Here are the maximum atomic spin moment, density of states near the Fermi level and degree of spin polarisation near the Fermi level I calculated for 6 crystals that contain vanadium, using PBEsol as implemented in FLEUR MaX-R8.1. The geometries come from an earlier relaxation with LDA, not from these calculations. Unlike the other columns, the mean atomic mass was not calculated but simply taken from the formula.

```
crystal	structure	max. spin moment of an atom (μB)	DOS within 0.2 eV of the Fermi level (states/eV per atom)	mean atomic mass (u)	degree of spin polarisation (%)
VMnO4	Cmmm	2.4	0.5	28.3	36.1
VCrO4	Cmmm	2.0	0.3	27.8	85.9
VMnS4	Cmmm	1.6	0.7	39.0	17.8
VFeO4	Cmmm	1.4	0.7	28.5	67.3
HfTiVO6	P3m1	0.9	0.3	41.5	100.0
VNiSi	half-Heusler	0.6	1.3	45.9	73.7
```

Of all the crystals in the table, VMnO4 has the largest maximum atomic spin moment, at 2.4 μB, while VNiSi has the smallest, at 0.6 μB. The maximum atomic spin moment and the mean atomic mass broadly run against each other here, so that a larger maximum atomic spin moment usually comes with a lower mean atomic mass. VMnO4 and VCrO4 go against the trend. With a maximum atomic spin moment of 2.4 μB, VMnO4 lies above VCrO4 at 2.0 μB, while its mean atomic mass is higher, at 28.3 u against 27.8 u.